We computed density and volume per atom with MACE-MPA-0 in MACE 0.3.16 for 8 crystals that contain carbon, and the table gives the results. The formula alone gives the mean atomic mass, so that column does not depend on the calculations.

| crystal | structure | mean atomic mass (u) | density (g/cm³) | volume per atom (Å³) |
|---|---|---|---|---|
| Ta3CN2 | P-6m2 | 97 | 14.7 | 11.01 |
| Hf2TaC | Imm2 | 137 | 13.8 | 16.54 |
| AlFe6SnC2 | Fm-3m | 50 | 7.6 | 11.10 |
| Ti3Nb3C4 | P-3m1 | 47 | 6.0 | 13.06 |
| Sc6InSnC2 | Fm-3m | 53 | 4.7 | 18.58 |
| Ca4SeCI2 | C2/m | 63 | 3.8 | 27.87 |
| Si7C | R3 | 26 | 2.7 | 15.83 |
| CO2 | R32 | 15 | 2.6 | 9.53 |

There is a clear tendency in the table for a higher density to come with a higher mean atomic mass. The tendency does not hold for AlFe6SnC2 and Ca4SeCI2. The density is 7.6 g/cm³ for AlFe6SnC2 and 3.8 g/cm³ for Ca4SeCI2, while the mean atomic mass is 50 u and 63 u respectively, so the mean atomic mass of AlFe6SnC2 is lower. Ca4SeCI2 is less dense than AlFe6SnC2 even though its atoms are heavier. The reason is that they take up more room, 27.87 Å³ per atom against 11.10 Å³. At one end of the density range we find Ta3CN2 with 14.7 g/cm³, and at the other end CO2 with 2.6 g/cm³.